## Lattice parameter c and c-axis lattice thermal conductivity at 300 K for crystals of space group I4_1/amd

For 9 crystals of space group I4_1/amd, the lattice parameter c and c-axis lattice thermal conductivity at 300 K below were calculated with PBEsol using VASP.

| crystal | c (Å) | c-axis lattice thermal conductivity at 300 K (W/(m K)) |
|---|---|---|
| LuPO4 | 5.95 | 16.92 |
| HfSiO4 | 5.96 | 20.29 |
| ZrSiO4 | 5.99 | 22.57 |
| HfTiO4 | 6.33 | 2.66 |
| BiVO4 | 6.41 | 3.12 |
| SiO2 | 8.47 | 79.52 |
| LiGaO2 | 8.52 | 8.40 |
| GeO2 | 9.11 | 28.67 |
| YInN2 | 9.27 | 9.35 |

The highest c-axis lattice thermal conductivity at 300 K belongs to SiO2 (79.52 W/(m K)), the lowest c-axis lattice thermal conductivity at 300 K to HfTiO4 (2.66 W/(m K)). The lattice parameter c shows no clear dependence on the c-axis lattice thermal conductivity at 300 K in these data.